### A survey of band gaps in crystals of space group R-3 that contain germanium

For 9 crystals of space group R-3 that contain germanium, we collect here the band gaps as calculated with LAK using VASP. Before these calculations, all structures were relaxed with r2SCAN. Unlike the other columns, the mean atomic mass comes from the formula alone rather than from the calculations.

```json
[
  {"crystal": "Zr3Hf3AlGe", "mean atomic mass (u)": 113.59, "band gap (eV)": 0.00},
  {"crystal": "Li2MoGeSe6", "mean atomic mass (u)": 65.63, "band gap (eV)": 0.00},
  {"crystal": "Ge", "mean atomic mass (u)": 72.63, "band gap (eV)": 0.00},
  {"crystal": "Li2MoGeS6", "mean atomic mass (u)": 37.48, "band gap (eV)": 0.00},
  {"crystal": "Si3Ge", "mean atomic mass (u)": 39.22, "band gap (eV)": 0.16},
  {"crystal": "CrGeO3", "mean atomic mass (u)": 34.52, "band gap (eV)": 1.22},
  {"crystal": "MnGeO3", "mean atomic mass (u)": 35.11, "band gap (eV)": 2.31},
  {"crystal": "CdGeO3", "mean atomic mass (u)": 46.61, "band gap (eV)": 2.51},
  {"crystal": "Li2MoGeO6", "mean atomic mass (u)": 27.85, "band gap (eV)": 2.80}
]
```

Taken as a group, the 4 crystals that contain oxygen show a mean band gap of 2.21 eV. For the remaining crystals the mean is 0.03 eV. There is a general trend for the mean atomic mass to be lower where the band gap is larger. Still, there are departures from the trend, such as CdGeO3 and Li2MoGeS6. Here CdGeO3 has the larger band gap, at 2.51 eV against 0.00 eV, while its mean atomic mass is higher, at 46.61 u against 37.48 u.